The table below lists the density of states near the Fermi level, degree of spin polarisation near the Fermi level and net spin moment per atom of 7 crystals that contain manganese, as calculated with revPBE in SIESTA 5.4.2. These calculations start from structures relaxed with a different method, PBE.

| crystal | structure | DOS within 0.2 eV of the Fermi level (states/eV per atom) | degree of spin polarisation (%) | net moment per atom (μB) |
|---|---|---|---|---|
| Ba2MnHgS4 | P4/mmm | 0.23 | 72 | 0.53 |
| Ba2MnCoO6 | P4/mmm | 0.63 | 25 | 0.59 |
| LaMn2Si2 | I4/mmm | 0.62 | 23 | 0.76 |
| Mn2FeSnC | P4/mmm | 0.84 | 20 | 0.83 |
| Mn2AlSb | P2_1 | 0.55 | 30 | 1.10 |
| MnFeNi6 | P4/mmm | 0.68 | 43 | 1.25 |
| MnFe2 | Cmmm | 1.07 | 52 | 1.77 |

- When the crystals are compared in pairs, the one with the larger net spin moment per atom usually also has the higher density of states near the Fermi level.
- A counterexample is Mn2AlSb, whose net spin moment per atom (1.10 μB) is larger than that of Ba2MnCoO6 (0.59 μB) but whose density of states near the Fermi level (0.55 states/eV per atom) is lower than the value for Ba2MnCoO6 (0.63 states/eV per atom).
- Averaged over the 3 crystals that contain iron, the net spin moment per atom is 1.28 μB. For the remaining crystals the mean is 0.74 μB.